Computed density of states near the Fermi level and net spin moment per atom of films that contain cobalt

The table below lists the density of states near the Fermi level and net spin moment per atom of 8 films that contain cobalt, calculated with LDA in VASP.

| crystal | crystal structure | film | DOS within 0.2 eV of the Fermi level (states/eV per atom) | net moment per atom (μB) |
|---|---|---|---|---|
| FeCo(110) | CsCl type | 15.6 Å | 0.859 | 2.142 |
| Fe2CoNiB2(110) | Fmm2 | 5.3 Å | 0.913 | 0.779 |
| VAlFeCo(110) | F-43m | 4.0 Å | 0.915 | 0.000 |
| CoPd(10-10) | P-3m1 | 9.1 Å | 1.115 | 1.006 |
| Co3Pd4(100) | C2/m | 10.5 Å | 1.228 | 0.997 |
| CoRu3(10-10) | – | 9 Å, Co at the surface | 1.303 | 0.273 |
| CoPt(11-20) | R-3m | 8.0 Å | 1.370 | 1.098 |
| Fe2CoNi(110) | Pmmm | 7.9 Å | 1.640 | 1.495 |

Within this table there is no discernible connection between the density of states near the Fermi level and the net spin moment per atom. The density of states near the Fermi level ranges from 0.859 states/eV per atom for FeCo(110) to 1.640 states/eV per atom for Fe2CoNi(110).